We list 13 films that contain copper in the table below. Each row shows the surface energy and mean nearest-neighbour distance of one crystal. These values were computed with PET-OMat-S in UPET.

```
crystal,crystal structure,film,surface energy (J/m²),mean nearest-neighbour distance (Å)
NiCu(110),C2/m,9.6 Å,2.210,2.42
TiCu(101),P4/nmm,8.3 Å,2.138,2.57
Ni2Cu3(10-11),R-3m,4.3 Å,2.008,2.40
Ni2Cu5(11-20),R-3m,5.1 Å,1.946,2.43
NiCu2(010),Immm,14.1 Å,1.911,2.50
AlCu3(100),Pmmn,8.3 Å,1.376,2.58
TiCuSn(10-10),P6_3mc,3.8 Å,1.371,2.67
AlCuAg(010),Imm2,4.8 Å,1.233,2.59
CoCuSi4(11-20),R-3m,3.9 Å,1.175,2.33
AlCu(11-20),WC type,12.4 Å,1.175,2.53
InNiCu(11-20),P3m1,8.7 Å,1.002,2.57
CuPdSn2(010),Pnnm,10.6 Å,0.692,2.65
CuO(101),P4_2/mmc,12.8 Å,0.669,1.90
```

The mean nearest-neighbour distance ranges from 1.90 Å for CuO(101) to 2.67 Å for TiCuSn(10-10). Knowing the surface energy of a crystal here says little about its mean nearest-neighbour distance.